For 15 crystals of space group I-4m2, the table gives the volume per atom and net spin moment per atom as r2SCAN calculations in VASP yield them.

```
crystal,volume per atom (Å³),net moment per atom (μB)
CdCo4O5,12.53,1.201
SmGa3Pd,19.25,1.171
SmGa3Pt,19.16,1.164
SmGa3Ag,20.12,1.159
SmGa3Cu,18.60,1.153
SmGa3Au,19.95,1.150
SrEuSi4,21.71,1.142
SrMnNiAs2,19.83,0.609
NbCrO4,11.99,0.500
CoNi2Ru3Si3,13.71,0.454
TaVO4,12.20,0.333
NbVO4,12.16,0.328
TiVO4,11.09,0.167
TiNbO4,12.40,0.126
TiNbSiGeO8,10.65,0.083
```

The net spin moment per atom and the volume per atom mostly rise together in this table. One exception involves CdCo4O5 and SrEuSi4. Although CdCo4O5 has the larger net spin moment per atom, with 1.201 μB against 1.142 μB, its volume per atom of 12.53 Å³ is smaller than that of SrEuSi4, 21.71 Å³. Of the crystals in the table, 3 contain titanium. Their mean net spin moment per atom is 0.125 μB, against 0.864 μB for the remainder.